### Table of density of states near the Fermi level and maximum atomic spin moment for point defects in crystals that contain nickel

The table lists the density of states near the Fermi level and maximum atomic spin moment of 16 point defects in crystals that contain nickel, calculated with r2SCAN in the unnamed plane-wave code.

| crystal | crystal structure | defect | DOS within 0.4 eV of the Fermi level (states/eV per atom) | max. spin moment of an atom (μB) |
|---|---|---|---|---|
| InNi3 | Cu3Au type | Pd-doped, cell of 32 atoms | 0.75 | 0.381 |
| AlNi7 | Fm-3m | B interstitial, cell of 33 atoms | 0.88 | 0.856 |
| Ni3Pt | Cu3Au type | Cu-doped, cell of 32 atoms | 1.10 | 0.941 |
| Ni4PdPt2 | R3m | 25% Al | 0.74 | 1.028 |
| La3Ni2O6 | I4/mmm | S-doped, cell of 33 atoms | 0.15 | 1.252 |
| Ti3Ni13 | P-6m2 | Co-doped, cell of 48 atoms | 0.77 | 1.328 |
| Ni3O8 | R-3 | S-doped, cell of 33 atoms | 0.28 | 1.396 |
| Al2NiCu | Cm | 25% Fe | 0.30 | 1.944 |
| GaNi | CsCl type | Mn-doped, cell of 32 atoms | 0.46 | 3.015 |
| Fe6Co6NiPt | P4mm | 16.7% Ru | 0.64 | 3.106 |
| Ni3W4 | Fmm2 | 6.25% Mn | 0.77 | 3.151 |
| AlNi | R-3m | Mn-doped, cell of 32 atoms | 0.46 | 3.345 |
| MnNiP | P-62m | As-doped, cell of 27 atoms | 0.47 | 3.537 |
| MnFeNi6 | Fm-3m | Pd-doped, cell of 32 atoms | 0.53 | 3.555 |
| Mn2Fe3Ni7 | Fmmm | 14.3% Ag | 0.64 | 3.680 |
| NiPt3 | Cu3Au type | Mn-doped, cell of 32 atoms | 1.11 | 3.975 |

The maximum atomic spin moment does not follow the density of states near the Fermi level in any evident manner here. Among the crystals listed, Mn-doped NiPt3 has the highest density of states near the Fermi level, at 1.11 states/eV per atom, and S-doped La3Ni2O6 the lowest density of states near the Fermi level, at 0.15 states/eV per atom. A close match in density of states near the Fermi level between Cu-doped Ni3Pt (1.10 states/eV per atom) and Mn-doped NiPt3 (1.11 states/eV per atom) does not extend to the maximum atomic spin moment, which is 0.941 μB and 3.975 μB respectively. A mean density of states near the Fermi level of 0.90 states/eV per atom applies to the 4 crystals that contain platinum, while the rest average 0.54 states/eV per atom.